### Debye temperature and Young's modulus of crystals of four elements: calculated values

The table below gives the Debye temperature and Young's modulus of 18 crystals of four elements, calculated with SevenNet-0+D3(BJ) in SevenNet.

\begin{tabular}{lrr}
\hline
crystal & elastic Debye temperature (K) & Young's modulus (GPa) \\
\hline
CdHgTeS (P3m1) & 96 & 14.54 \\
In2Sb2Te5Se (R3m) & 113 & 20.34 \\
Cd4TeSeS2 (P3m1) & 159 & 30.68 \\
RbKNiO2 (Cmcm) & 242 & 35.41 \\
BaLiGaF6 (P-31c) & 305 & 54.31 \\
ZnAl2Se2S2 (Cmm2) & 307 & 63.71 \\
MgZnCd2O4 (P3m1) & 298 & 70.63 \\
Zn4SiSnO8 (F-43m) & 410 & 118.34 \\
Sr2SnPbO6 (C2/m) & 366 & 130.65 \\
ZrHfGe2O8 (C222) & 419 & 137.25 \\
Mg4ZnCdO6 (P2/m) & 580 & 187.14 \\
KLiTa2O6 (Pmm2) & 502 & 211.06 \\
Zr2HfSiO8 (Immm) & 537 & 216.75 \\
BaTaNO2 (P4mm) & 449 & 230.89 \\
Zr2HfSiO8 (C2/m) & 556 & 231.50 \\
NaScTi2O6 (Fm-3m) & 738 & 246.93 \\
HfSiSn2O8 (C2/m) & 554 & 254.56 \\
Si6GeSnO16 (C2/m) & 920 & 402.64 \\
\hline
\end{tabular}

The Debye temperature is highest for Si6GeSnO16 and lowest for CdHgTeS, at 920 K and 96 K. Crystals with a higher Young's modulus tend, on the whole, to have a higher Debye temperature as well. An exception can be seen in BaTaNO2, whose Young's modulus (230.89 GPa) is higher than that of Mg4ZnCdO6 (187.14 GPa), while its Debye temperature (449 K) is lower than that of Mg4ZnCdO6 (580 K). Averaged over the 3 crystals that contain tellurium, the Debye temperature is 123 K. For the remaining crystals it is 479 K.